**Calculated density of states near the Fermi level, longitudinal speed of sound, Young's modulus and elastic constant C13 for crystals that contain antimony**

The table lists density of states near the Fermi level, longitudinal speed of sound, Young's modulus and elastic constant C13 for 6 crystals that contain antimony, calculated with PBEsol in VASP 6.6.1.

| crystal | structure | DOS within 0.2 eV of the Fermi level (states/eV per atom) | longitudinal speed of sound (km/s) | Young's modulus (GPa) | C13 (GPa) |
|---|---|---|---|---|---|
| InBSbN | R3m | 0.1 | 5.0 | 120.7 | 42 |
| InBSbN | P3m1 | 0.1 | 5.0 | 117.2 | 38 |
| GaInSbP | R3m | 0.2 | 4.4 | 79.5 | 30 |
| In3SbPN | P3m1 | 0.2 | 4.0 | 59.1 | 43 |
| LaCuSb2 | P4/nmm | 0.3 | 4.0 | 90.6 | 60 |
| Cu3SbTe4 | I-42m | 0.4 | 3.6 | 49.4 | 48 |

Mean density of states near the Fermi level: 0.1 states/eV per atom for the 3 crystals that contain nitrogen, 0.3 states/eV per atom for the rest. Crystals with a higher density of states near the Fermi level mostly have a lower longitudinal speed of sound.